## The density, net spin moment per atom and mean nearest-neighbour distance of crystals of space group Pmm2 that contain oxygen

The density, net spin moment per atom and mean nearest-neighbour distance of 12 crystals of space group Pmm2 that contain oxygen are listed below. They were computed with VASP 6.6.1, using PBEsol.

<table>
<tr><th>crystal</th><th>density (g/cm³)</th><th>net moment per atom (μB)</th><th>mean nearest-neighbour distance (Å)</th></tr>
<tr><td>LaTi2BiO6</td><td>6.52</td><td>0.03</td><td>1.981</td></tr>
<tr><td>HfTiNb2O8</td><td>7.26</td><td>0.04</td><td>1.999</td></tr>
<tr><td>ZrTiNb2O8</td><td>6.04</td><td>0.04</td><td>2.003</td></tr>
<tr><td>ZrTi2NbO8</td><td>5.53</td><td>0.06</td><td>1.969</td></tr>
<tr><td>VSn2SbO6</td><td>5.94</td><td>0.07</td><td>1.977</td></tr>
<tr><td>V2AuBiO6</td><td>7.79</td><td>0.14</td><td>1.918</td></tr>
<tr><td>TiTaNbVO8</td><td>3.89</td><td>0.21</td><td>1.873</td></tr>
<tr><td>TaNbV2O8</td><td>3.94</td><td>0.33</td><td>1.859</td></tr>
<tr><td>VCuSeO</td><td>6.03</td><td>0.42</td><td>2.043</td></tr>
<tr><td>KVSO</td><td>2.78</td><td>0.50</td><td>2.159</td></tr>
<tr><td>KVSeO</td><td>3.46</td><td>0.50</td><td>2.200</td></tr>
<tr><td>KVTeO</td><td>3.83</td><td>0.59</td><td>2.285</td></tr>
</table>

In most cases, a higher density goes with a smaller net spin moment per atom. Compare V2AuBiO6 with ZrTiNb2O8. The density is higher for V2AuBiO6 (7.79 g/cm³) than for ZrTiNb2O8 (6.04 g/cm³). Still, the net spin moment per atom of V2AuBiO6 is larger, at 0.14 μB against 0.04 μB.

Some of these crystals exist only on paper. Calculations like these do not show whether they can be made.